Here are 6 sheets that contain selenium. We calculated their work function and density of states near the Fermi level with PBE, using Quantum ESPRESSO. Structures first, then these numbers. The structures were relaxed with PBE+D3(BJ).

| crystal | form | work function (eV) | DOS within 0.2 eV of the Fermi level (states/eV per atom) |
|---|---|---|---|
| NbSe2 | single layer | 4.9 | 0.700 |
| NbSbSe4 | 2 layers | 5.3 | 0.192 |
| PtSe2 | 5 layers | 4.8 | 0.200 |
| HfSnSe4 | 3 layers | 5.8 | 0.228 |
| GeSe2 | turned 180°, Se over Se | 5.5 | 0.302 |
| TaSe2 | single layer | 5.3 | 0.801 |

For the work function, the two ends are HfSnSe4 at 5.8 eV and PtSe2 at 4.8 eV. The density of states near the Fermi level doesn't tell you much about the work function here. They aren't related in any clear way.